For this exercise, the formation energies of 11 crystals that contain tungsten were calculated with PET-OMat-S, using UPET 0.3.1, and collected in the table below. Unlike the other columns, the mean atomic mass was not calculated but taken from the chemical formula.

```
crystal,structure,mean atomic mass (u),formation energy (eV/atom)
Nb3W4,Cm,144.9,-0.0343
Cu2PtW,P4/mmm,126.5,0.3205
NbW2SiGe5,Cm,94.6,-0.0893
Ti3Nb2WN6,Cmmm,49.8,-1.1538
W3Mo2N5,Cm,81.3,-0.2929
TiTaWC3,I4mm,74.8,-0.4885
TiCuAgW,P4mm,100.8,0.2280
NiPd2WSi2,P3m1,85.3,-0.2221
ZrWN2,P-6m2,75.8,-0.8692
Ti3WSi8,Cm,46.0,-0.4142
TaWC2,P-6m2,97.2,-0.1762
```

At one end of the range stood Cu2PtW, with a formation energy of 0.3205 eV/atom, the highest formation energy in the table. At the other end stood Ti3Nb2WN6, with −1.1538 eV/atom. On the whole, the formation energy was higher where the mean atomic mass was higher. This did not hold for ZrWN2 and Ti3WSi8. Although the mean atomic mass was higher for ZrWN2 (75.8 u) than for Ti3WSi8 (46.0 u), the formation energy of ZrWN2 (−0.8692 eV/atom) was lower than that of Ti3WSi8 (−0.4142 eV/atom).